The rows hold 9 crystals that contain oxygen. Their band gaps are calculated values, obtained with r2SCAN in GPAW. The mean atomic mass was not computed. It is read off the chemical formula. Not every crystal here is known to be makeable. Calculations of this kind cannot tell, and some exist only on paper.

| crystal | band gap (eV) | mean atomic mass (u) |
|---|---|---|
| MgSO4 (Cmcm) | 6.7 | 20 |
| Mg2Cu3O5 (Imm2) | 0.0 | 32 |
| Sr2TiCrO6 (Fm-3m) | 0.0 | 37 |
| LuScTi2O7 (C2) | 4.2 | 39 |
| Y2O3 (Pn-3m) | 0.0 | 45 |
| LaAl2BiO6 (Imm2) | 3.9 | 50 |
| Ta2Zn4O9 (P-3c1) | 3.5 | 51 |
| NaLaPb2O6 (I-42m) | 0.4 | 67 |
| HfO2 (C2/m) | 5.5 | 70 |

In this table the mean atomic mass neither rises nor falls with the band gap in any clear way.